This table covers 6 point defects in crystals that contain gallium. Listed are density of states near the Fermi level and change in volume per atom, calculated at the LAK level with VASP.

<table>
<tr><th>crystal</th><th>crystal structure</th><th>defect</th><th>DOS within 0.4 eV of the Fermi level (states/eV per atom)</th><th>change in volume (%)</th></tr>
<tr><td>Al2Ga4PN5</td><td>P3m1</td><td>20% O</td><td>0.1</td><td>2.75</td></tr>
<tr><td>Al3GaPN3</td><td>P3m1</td><td>In-doped, cell of 32 atoms</td><td>0.1</td><td>2.02</td></tr>
<tr><td>GaInAsN</td><td>P3m1</td><td>Sn-doped, cell of 32 atoms</td><td>0.1</td><td>0.90</td></tr>
<tr><td>Ga2Pt</td><td>I4/mmm</td><td>25% Zn, −0.8% biaxial strain in the (001) plane</td><td>0.4</td><td>-0.02</td></tr>
<tr><td>ZrGa3</td><td>I4/mmm</td><td>16.7% Al</td><td>0.3</td><td>-1.21</td></tr>
<tr><td>HfGa2Ag</td><td>P4/mmm</td><td>25% Pt</td><td>0.4</td><td>-1.45</td></tr>
</table>

Change in volume per atom and density of states near the Fermi level tend to move in opposite directions: where change in volume per atom is larger, density of states near the Fermi level is usually lower. Ga2Pt with 25% Zn and ZrGa3 with 16.7% Al do not fit this pattern. Change in volume per atom is larger for Ga2Pt with 25% Zn (-0.02 % against -1.21 %), while its density of states near the Fermi level is higher (0.4 states/eV per atom against 0.3 states/eV per atom). Values of change in volume per atom range from -1.45 % for HfGa2Ag with 25% Pt to 2.75 % for Al2Ga4PN5 with 20% O.